The values of mean nearest-neighbour distance and maximum atomic spin moment in this table are calculated, not measured. They come from PBEsol runs in the unnamed plane-wave code for 13 crystals that contain iron.

| crystal | mean nearest-neighbour distance (Å) | max. spin moment of an atom (μB) |
|---|---|---|
| ZrFe2 (cubic Laves) | 2.59 | 1.73 |
| GaFe2AgTe4 (Aem2) | 2.57 | 2.86 |
| GdFe5 (P6/mmm) | 2.48 | 6.81 |
| Fe4Co3Pd (Im-3m) | 2.47 | 2.78 |
| Fe7RhRe4Si4 (P-43m) | 2.45 | 1.44 |
| FeCo2 (Cmcm) | 2.44 | 2.37 |
| Fe7Ni (Cmmm) | 2.42 | 2.47 |
| LiFeS2 (C2/m) | 2.34 | 0.99 |
| Fe6Ge2B (P-62m) | 2.25 | 2.27 |
| MnFe3Co4B4 (Amm2) | 2.10 | 1.70 |
| AlFe6BiN2 (Fm-3m) | 2.07 | 1.66 |
| AlFe6AsN2 (I-42m) | 1.97 | 1.38 |
| FeNiB2 (Amm2) | 1.95 | 0.88 |

- Sorting by maximum atomic spin moment roughly sorts by mean nearest-neighbour distance in the same direction. The match is not exact.
- Fe6Ge2B has a larger maximum atomic spin moment than Fe7RhRe4Si4, at 2.27 μB against 1.44 μB. Yet its mean nearest-neighbour distance is smaller, at 2.25 Å against 2.45 Å.
- Fe4Co3Pd and ZrFe2 form a further exception. Fe4Co3Pd has the larger maximum atomic spin moment, 2.78 μB against 1.73 μB, yet its mean nearest-neighbour distance is smaller, 2.47 Å against 2.59 Å.
- The largest mean nearest-neighbour distance here is 2.59 Å, for ZrFe2. The smallest is 1.95 Å, for FeNiB2.